**Density and volume per atom across crystals of two elements**

For 20 crystals of two elements, r2SCAN calculations in VASP 6.6.1 yield the density and volume per atom shown in the table.

| crystal | density (g/cm³) | volume per atom (Å³) |
|---|---|---|
| Al3Ni (P-6m2) | 4.1 | 14.087 |
| SnSe2 (Pbcn) | 5.1 | 29.793 |
| Cr2O3 (R-3c) | 5.2 | 9.682 |
| Al3Fe4 (I4/mmm) | 5.7 | 12.687 |
| CdAs2 (I4_122) | 5.7 | 25.455 |
| AlCu (P2/m) | 5.7 | 13.176 |
| Al3Ir (P6_3/mmc) | 7.4 | 15.267 |
| Ag2Sn3 (P-3m1) | 7.8 | 24.380 |
| NbAs (I4_1md) | 7.9 | 17.569 |
| ZrAg (P4/nmm) | 8.3 | 20.007 |
| VNi2 (Immm) | 8.4 | 11.129 |
| Ni3C (Pnma) | 8.6 | 9.104 |
| Al3Pd5 (Cmmm) | 8.9 | 14.336 |
| OsSe2 (rutile) | 9.4 | 20.434 |
| TiPd2 (I4/mmm) | 9.4 | 15.278 |
| NiMo2 (P-3m1) | 9.8 | 14.178 |
| Ni7W (Fm-3m) | 11.1 | 11.130 |
| Ta3Ga2 (P4/mbm) | 13.8 | 16.455 |
| AuPd (P-3m1) | 15.4 | 16.380 |
| CaPt5 (P6/mmm) | 15.5 | 18.190 |

The volume per atom ranges from 9.104 Å³ for Ni3C up to 29.793 Å³ for SnSe2. The table shows no clear relation between the volume per atom and the density.

We compute density as mean atomic mass over volume per atom. For mass in u and volume in Å³, the factor 1.6605 converts the result to g/cm³. With a volume per atom of 14.087 Å³ for Al3Ni and 14.178 Å³ for NiMo2, the two match closely, yet their densities differ clearly: 4.1 g/cm³ against 9.8 g/cm³.